The following table holds calculated formation energy and volume per atom for 8 crystals that contain silver. The calculations used PBEsol and were run in the unnamed plane-wave code.

```
crystal	structure	formation energy (eV/atom)	volume per atom (Å³)
Ni3Ag3Sn2	Pm	-0.0058	15.396
AgSn	R-3m	0.0152	21.095
AlAgSe2	Pm	-0.2160	22.158
AgRh2Ru	P3m1	0.2093	14.247
InAg3Bi2O6	C2/m	-0.8523	16.873
Ag3Rh3Sb2	P4mm	-0.0602	16.657
Cu4AgSn	C2	0.0424	13.904
Ag4Rh	I4/m	0.1602	15.948
```

A higher formation energy is, for the most part, accompanied by a smaller volume per atom. The tendency does not hold for AgSn and Ag3Rh3Sb2. Although AgSn has a higher formation energy (0.0152 eV/atom, compared with −0.0602 eV/atom), its volume per atom is larger: 21.095 Å³ against 16.657 Å³. The largest volume per atom in the table belongs to AlAgSe2, the smallest volume per atom to Cu4AgSn.